Volume per atom and density of states near the Fermi level of crystals that contain molybdenum

This table lists the volume per atom and density of states near the Fermi level of 14 crystals that contain molybdenum, calculated with r2SCAN in VASP. The mean atomic mass is determined by the formula and is therefore independent of the method used.

| crystal | structure | mean atomic mass (u) | volume per atom (Å³) | DOS within 0.2 eV of the Fermi level (states/eV per atom) |
|---|---|---|---|---|
| RuMo | Pmma | 98.51 | 14.62 | 1.1 |
| ZrTiMoSi6 | P2 | 44.84 | 14.59 | 0.3 |
| RuMoSi | half-Heusler | 75.03 | 16.12 | 0.2 |
| Na2TiMoO6 | P4/mmm | 28.58 | 11.48 | 0.1 |
| W2Mo | Cmme | 154.54 | 15.88 | 0.5 |
| MoSeO | P4/nmm | 63.64 | 15.62 | 0.6 |
| IrMo | P-3m1 | 144.09 | 15.11 | 0.9 |
| CrMo2N3 | P-6m2 | 47.65 | 9.46 | 0.6 |
| TiMoN2 | Pmm2 | 42.96 | 9.82 | 0.1 |
| Ta2WMoP4 | Pmm2 | 95.70 | 15.10 | 0.4 |
| TaMo3N4 | P2/m | 65.60 | 10.21 | 0.5 |
| HfMo | Cmmm | 137.22 | 18.15 | 1.0 |
| TiIr3Ru3Mo | P4mm | 127.96 | 14.27 | 0.8 |
| TaWMo3 | Cm | 130.53 | 16.15 | 0.4 |

Across the table, the volume per atom mostly rises with the mean atomic mass, though not in every case. One case that departs from this is TiIr3Ru3Mo, whose mean atomic mass of 127.96 u exceeds the 63.64 u of MoSeO, while its volume per atom of 14.27 Å³ is smaller than the 15.62 Å³ of MoSeO. A further exception concerns IrMo and RuMoSi. IrMo has the higher mean atomic mass (144.09 u against 75.03 u), yet its volume per atom is smaller (15.11 Å³ against 16.12 Å³). Averaged over the 3 crystals that contain nitrogen, the volume per atom is 9.83 Å³, while the remaining crystals average 15.19 Å³.